**Results for crystals of space group P6/mmm that contain boron: density of states near the Fermi level and Fermi velocity**

Here we summarize PBE calculations in CP2K of the density of states near the Fermi level and Fermi velocity for 6 crystals of space group P6/mmm that contain boron. All calculations start from structures relaxed with PBEsol. The column with the mean atomic mass needs no calculation, since it follows from the formula.

| crystal | DOS within 0.2 eV of the Fermi level (states/eV per atom) | mean atomic mass (u) | mean Fermi velocity (×10⁵ m/s) |
|---|---|---|---|
| CrB2 | 0.773 | 25 | 2.83 |
| VB2 | 0.391 | 24 | 5.06 |
| YB2 | 0.316 | 37 | 6.13 |
| MoB2 | 0.485 | 39 | 6.58 |
| NbB2 | 0.337 | 38 | 8.34 |
| TaB2 | 0.332 | 68 | 8.75 |

Crystals with a higher Fermi velocity mostly have a higher mean atomic mass as well, though the trend is not strict. Compare VB2 and CrB2. The Fermi velocity is higher for VB2 (5.06 ×10⁵ m/s against 2.83 ×10⁵ m/s), but the mean atomic mass of VB2 is lower (24 u against 25 u), contrary to the trend. Along VB2 5.06 ×10⁵ m/s, NbB2 8.34 ×10⁵ m/s, TaB2 8.75 ×10⁵ m/s, where one element moves down its group and the rest stays the same, the Fermi velocity goes up at every step. In this table, TaB2 has the highest Fermi velocity, at 8.75 ×10⁵ m/s, and CrB2 the lowest, at 2.83 ×10⁵ m/s.